Crystals of space group I-4m2: band gap, effective hole mass and volume per atom

The table below covers 6 crystals of space group I-4m2 and gives the band gap, effective hole mass and volume per atom of each. PBE calculations in CP2K 2026.2 supply every value.

| crystal | band gap (eV) | hole mass (mₑ) | volume per atom (Å³) |
|---|---|---|---|
| Sc2GeTe2S2 | 0.40 | 0.264 | 24.87 |
| LuTaO4 | 2.56 | 2.562 | 14.42 |
| Ti3Pt3SiGe2 | 0.93 | 0.680 | 17.69 |
| Y2TeSe2 | 0.41 | 1.018 | 34.37 |
| YNbO4 | 1.79 | 2.946 | 15.08 |
| ZrHfSi2Se8 | 0.47 | 0.898 | 25.24 |

Sc2GeTe2S2 shows the smallest band gap (0.40 eV), while LuTaO4 shows the largest (2.56 eV). In most cases, a crystal whose band gap is larger has a smaller volume per atom. Compare Y2TeSe2 with Sc2GeTe2S2: Y2TeSe2 has a larger band gap (0.41 eV against 0.40 eV), and still its volume per atom is larger (34.37 Å³ against 24.87 Å³). Volumes from PBE usually come out slightly larger than measured, which makes the densities slightly too low.